The density, formation energy and band gap of crystals of space group Pm that contain sulfur

The table below holds the density, formation energy and band gap of 18 crystals of space group Pm that contain sulfur. All values were calculated with PBEsol in VASP. Whether every one of these crystals can be made is not settled by such calculations. Some exist only on paper.

\begin{tabular}{lrrr}
\hline
crystal & density (g/cm³) & formation energy (eV/atom) & band gap (eV) \\
\hline
Cd2Hg8TeSeS8 & 7.173 & -0.246 & 0.0 \\
Cd3Hg3Te4S2 & 6.712 & -0.264 & 0.0 \\
Mg5ZnHg4Te6S4 & 5.350 & -0.554 & 0.0 \\
Zn2Hg4Te3Se2S & 7.241 & -0.257 & 0.0 \\
Zn3Cd3Te4S2 & 5.524 & -0.434 & 0.2 \\
MgCdHg2SeS3 & 5.827 & -0.566 & 0.2 \\
Pb8Te3SeS4 & 8.111 & -0.464 & 0.2 \\
Mg5Cd2Hg3TeSeS8 & 4.675 & -0.805 & 0.3 \\
Mg2Cd2TeSeS2 & 4.216 & -0.848 & 0.8 \\
NaAuH2S2 & 4.747 & -0.329 & 1.0 \\
Mg3Zn3TeSe3S2 & 4.024 & -0.904 & 1.1 \\
Rb2S3N2O3 & 2.614 & -0.539 & 1.1 \\
RbAuH2S2 & 4.553 & -0.361 & 1.1 \\
KAuH2S2 & 4.384 & -0.362 & 1.2 \\
Mg8Cd2TeSeS8 & 3.018 & -1.154 & 1.2 \\
MgCd3S4 & 4.197 & -0.819 & 1.5 \\
Mg3CdSe2S2 & 3.408 & -1.129 & 2.0 \\
Y4S3O3 & 4.519 & -2.873 & 2.2 \\
\hline
\end{tabular}

At the extremes of formation energy stand Cd2Hg8TeSeS8 with -0.246 eV/atom and Y4S3O3 with -2.873 eV/atom. The formation energy and the density tend to increase together across the table. A counterexample is Rb2S3N2O3, whose formation energy of -0.539 eV/atom is higher than the -2.873 eV/atom of Y4S3O3, while its density, 2.614 g/cm³, is lower than the 4.519 g/cm³ found for Y4S3O3. Along the series NaAuH2S2 -0.329 eV/atom, KAuH2S2 -0.362 eV/atom, RbAuH2S2 -0.361 eV/atom, in which one element moves down its group, the formation energy does not change in one direction.